Collected below are the work function and maximum atomic spin moment of 14 films with (001) faces, obtained from PBE calculations carried out with Quantum ESPRESSO.

| crystal | crystal structure | film | work function (eV) | max. spin moment of an atom (μB) |
|---|---|---|---|---|
| FeMo2(001) | Fmmm | 6.4 Å | 5.0 | 2.400 |
| CrMoSiGe(001) | P2_1 | 4.8 Å | 4.5 | 1.777 |
| Nb2V3O10(001) | – | 7 Å, Nb at the surface | 4.1 | 0.919 |
| FeCo2Ni2Pd(001) | – | 12 Å, Pd at the surface | 5.0 | 2.759 |
| Fe3Co2(001) | – | 9 Å, Co at the surface | 4.6 | 2.617 |
| Fe(001) | bcc | 7.1 Å | 3.9 | 2.964 |
| Ti2FeS4(001) | C2/m | 5.3 Å | 4.4 | 2.873 |
| VO2(001) | rutile | 5.7 Å | 4.9 | 0.835 |
| FeReMo(001) | – | 13 Å, Re at the surface | 5.3 | 2.368 |
| MnTe2(001) | Pa-3 | 6.4 Å | 4.7 | 3.679 |
| NiO(001) | – | 8 Å, Ni at the surface | 4.5 | 1.434 |
| FeGe(001) | P2_13 | 7.0 Å | 4.4 | 2.064 |
| Co(001) | fcc | 14.1 Å | 4.6 | 1.923 |
| CoTe2(001) | Pnnm | 5.9 Å | 4.7 | 0.750 |

No clear relation between work function and maximum atomic spin moment emerges from this table. At the upper end of the work function values stands FeReMo(001) with 5.3 eV. The lower end is held by Fe(001), with 3.9 eV. The 3 crystals that contain molybdenum have a mean work function of 4.9 eV, compared with 4.5 eV for the rest.